**Crystals that contain arsenic: maximum zone-centre phonon frequency without LO shift, minimum direct gap and formation energy**

The maximum zone-centre phonon frequency without LO shift, minimum direct gap and formation energy of 9 crystals that contain arsenic were calculated with GPAW at the WC level and are collected in the table.

| crystal | structure | max. phonon at Γ, no LO shift (cm⁻¹) | minimum direct gap (eV) | formation energy (eV/atom) |
|---|---|---|---|---|
| ZrCoAs | half-Heusler | 257.19 | 1.96 | −0.9429 |
| Al3Sb2As | I-4m2 | 349.95 | 0.90 | −0.2218 |
| AlAs | zinc blende | 353.86 | 1.86 | −0.4556 |
| Ga5As4P | I-4 | 354.98 | 0.58 | −0.3231 |
| Ga3AsP2 | P3m1 | 371.64 | 1.06 | −0.3528 |
| Al4As3P | Amm2 | 400.34 | 1.29 | −0.4872 |
| Al3As2P | P3m1 | 426.37 | 2.08 | −0.4977 |
| Al3AsP2 | P3m1 | 434.45 | 2.34 | −0.5495 |
| BeCdSi2As4 | I-4 | 478.54 | 1.15 | −0.1170 |

Crystals with a higher formation energy tend to have a smaller minimum direct gap. The tendency does not hold for BeCdSi2As4 against Ga5As4P: the formation energy is higher for BeCdSi2As4 (−0.1170 eV/atom against −0.3231 eV/atom), whereas its minimum direct gap is larger (1.15 eV against 0.58 eV). Of these crystals, Al3AsP2 has the largest minimum direct gap, at 2.34 eV, whilst Ga5As4P has the smallest minimum direct gap, at 0.58 eV.